## Density of states near the Fermi level and Fermi velocity of crystals that contain platinum

Listed below are 8 crystals that contain platinum together with their density of states near the Fermi level and Fermi velocity. The values come from r2SCAN calculations performed in Quantum ESPRESSO 7.5. Before these calculations, all structures were relaxed with PBEsol. The mean atomic mass column follows from the formula of each crystal and is included for reference.

```
crystal          DOS within 0.2 eV of the Fermi level (states/eV per atom)  mean Fermi velocity (×10⁵ m/s)  mean atomic mass (u)
LiPt (WC type)                                                        0.28                            9.12                   101
CuPt (R-3m)                                                           0.36                            8.44                   129
Fe2NiPt (Pmmm)                                                        0.58                            4.71                    91
FePdPt2 (Pmmm)                                                        0.63                            4.88                   138
FeNiPt2 (Pmmm)                                                        0.83                            3.54                   126
NiPt (R-3m)                                                           0.94                            4.32                   127
Ni2PdPt (Pmm2)                                                        1.27                            2.58                   105
NiPdPtRu (Pmmm)                                                       1.39                            3.06                   115
```

Among the crystals listed, NiPdPtRu has the highest density of states near the Fermi level, at 1.39 states/eV per atom, while LiPt has the lowest, at 0.28 states/eV per atom. The Fermi velocities and densities of states near the Fermi level broadly run against each other: where the Fermi velocity is higher, the density of states near the Fermi level is mostly lower. One departure concerns FePdPt2 and Fe2NiPt. The Fermi velocity is 4.88 ×10⁵ m/s for FePdPt2 and 4.71 ×10⁵ m/s for Fe2NiPt, while the density of states near the Fermi level is 0.63 states/eV per atom and 0.58 states/eV per atom respectively, so the density of states near the Fermi level of FePdPt2 is higher despite the higher Fermi velocity. Of the crystals in the table, 5 contain nickel. Their mean density of states near the Fermi level is 1.00 states/eV per atom, while that of the rest is 0.42 states/eV per atom.